The following table reports calculated values of the band gap and lattice parameter a for 10 crystals of space group Fmm2 that contain phosphorus, obtained at the PBE level in SIESTA 5.4.2.

| crystal | band gap (eV) | a (Å) |
|---|---|---|
| Rb2Zr2Au2PN3 | 0.862 | 7.10 |
| Cs2Zr2Au2PN3 | 1.002 | 7.18 |
| CuPd5As2P2 | 0.000 | 7.75 |
| Na3VP2Cl2 | 0.578 | 8.69 |
| Al2GaIn5P8 | 1.142 | 8.22 |
| Cu3AsP2Cl2 | 0.000 | 6.62 |
| K2Zr2Au2PN3 | 0.710 | 7.08 |
| Ga4In4SbAs5P2 | 0.000 | 8.46 |
| Li3PSe2S2 | 2.270 | 8.18 |
| Ga4In4Sb5AsP2 | 0.000 | 8.75 |

No consistent connection between the lattice parameter a and the band gap emerges from these data. Along the series K2Zr2Au2PN3 7.08 Å, Rb2Zr2Au2PN3 7.10 Å, Cs2Zr2Au2PN3 7.18 Å, where only one element changes down a group of the periodic table, the lattice parameter a rises at every step.